Results for crystals of space group R3m that contain nitrogen: density, formation energy and volume per atom

We calculated the density, formation energy and volume per atom of 13 crystals of space group R3m that contain nitrogen with PBEsol, running VASP, and the values are set out in the table below.

| crystal | density (g/cm³) | formation energy (eV/atom) | volume per atom (Å³) |
|---|---|---|---|
| Al3In2Sb4N | 4.95 | 0.07 | 27.249 |
| Al3InSb3N | 4.92 | -0.09 | 24.258 |
| ScInPN | 4.42 | -0.65 | 19.227 |
| Ga4InAs2N3 | 5.94 | -0.12 | 16.370 |
| AlGa6P4N3 | 4.49 | -0.30 | 16.155 |
| CdSnN2 | 6.83 | 0.28 | 15.748 |
| YAlN2 | 4.25 | -1.28 | 14.051 |
| Al2GaIn2N5 | 5.59 | -0.64 | 12.582 |
| Sc2AlIn2N5 | 6.19 | -0.99 | 11.171 |
| Sc3AlInN5 | 5.28 | -1.43 | 10.902 |
| Hf2TiNbN4 | 10.82 | -1.77 | 10.627 |
| Sc2AlGa2N5 | 5.46 | -1.13 | 9.919 |
| Ti2Mo2CN3 | 7.32 | -1.01 | 9.691 |

The largest volume per atom in the table was that of Al3In2Sb4N, 27.249 Å³, and the smallest was that of Ti2Mo2CN3, 9.691 Å³. The volume per atom and the formation energy went largely together: a larger volume per atom usually came with a higher formation energy. This did not hold for ScInPN and CdSnN2. The volume per atom of ScInPN was larger (19.227 Å³ against 15.748 Å³), while its formation energy was lower (-0.65 eV/atom against 0.28 eV/atom).

Not all of these crystals were necessarily possible to make. The calculations did not decide this, and some existed only on paper.